# On the band gaps of crystals that contain gallium

For 13 crystals that contain gallium we list here the band gaps, which were obtained from calculations with r2SCAN, carried out in GPAW. Before these calculations were made, the structures had been relaxed with a different method, r2SCAN+D3(BJ). The mean atomic mass is listed alongside the calculated values, although it follows simply from the composition given by the formula.

```
crystal,structure,band gap (eV),mean atomic mass (u)
GaN5O14,I-4,2.1,18
Al2Ga6Te3Se3S2,Pm,1.2,72
GaIn3Te2Se2,P3m1,0.4,103
AlGa3B2N6,Cm,2.0,28
GaTe,P6_3/mmc,0.5,99
GaBiTeSe2,P3m1,0.0,113
Ga2TeSe,P-3m1,1.0,87
GaSe,P6_3/mmc,1.5,74
GaS,R-3m,2.0,51
GaS,P6_3/mmc,1.9,51
GaIn3Te2S2,P3m1,0.5,92
GaSbTeSe2,P3m1,0.0,95
GaTe,C2/m,1.3,99
```

The band gap and the mean atomic mass tend to run in opposite directions: where the band gap is larger, the mean atomic mass is mostly lower. Compare GaTe (C2/m) and GaIn3Te2S2. Although the band gap of GaTe (C2/m) is larger (1.3 eV against 0.5 eV), its mean atomic mass (99 u) is higher than the 92 u of GaIn3Te2S2. In the series GaS (P6_3/mmc) 1.9 eV, GaSe 1.5 eV, GaTe (P6_3/mmc) 0.5 eV, where only one element changes as one moves down a group of the periodic table, the band gap falls at each step.